The table below lists maximum atomic spin moment and work function for 6 sheets that contain chromium, calculated with PBEsol in SIESTA.

| crystal | max. spin moment of an atom (μB) | work function (eV) |
|---|---|---|
| CrWGe2Te6 | 3.189 | 4.5 |
| VCrI6 | 3.037 | 5.1 |
| CrTe2 | 2.912 | 5.2 |
| CrSe2 | 2.639 | 5.7 |
| CrS2 | 2.350 | 5.9 |
| VCrF6 | 2.776 | 6.0 |

Maximum atomic spin moment generally runs against work function: crystals whose work function is larger mostly have a smaller maximum atomic spin moment. The tendency does not hold for VCrF6 and CrSe2. With work function values of 6.0 eV and 5.7 eV, the maximum atomic spin moment of VCrF6 is larger: 2.776 μB against 2.639 μB. CrWGe2Te6 has the largest maximum atomic spin moment, 3.189 μB, and CrS2 the smallest, 2.350 μB.